Calculations with MACE-MPA-0 in MACE gave the Debye temperature, bulk modulus, formation energy and longitudinal speed of sound of 6 crystals of space group Cm, which are listed in the table.

| crystal | elastic Debye temperature (K) | bulk modulus (GPa) | formation energy (eV/atom) | longitudinal speed of sound (km/s) |
|---|---|---|---|---|
| LaY3Si6N8O6 | 648.02 | 165 | -2.1929 | 8.028 |
| Al5CoAg | 347.60 | 90 | -0.1308 | 5.279 |
| Ta3Si4Ge2C5 | 413.46 | 132 | 0.0883 | 5.251 |
| Al4CoPd4 | 349.77 | 135 | -0.6717 | 5.116 |
| Si5Ge2Sn2C | 327.67 | 68 | 0.1852 | 5.114 |
| WMoSb2P2 | 316.75 | 123 | -0.0642 | 4.713 |

Of all entries, Si5Ge2Sn2C gave the highest formation energy (0.1852 eV/atom) and LaY3Si6N8O6 the lowest (-2.1929 eV/atom). Where the formation energy was higher, the bulk modulus was usually lower. An exception appeared between Ta3Si4Ge2C5 and Al5CoAg. The formation energy was 0.0883 eV/atom for Ta3Si4Ge2C5 and -0.1308 eV/atom for Al5CoAg, but the bulk modulus was 132 GPa and 90 GPa, so the bulk modulus of Ta3Si4Ge2C5 was higher.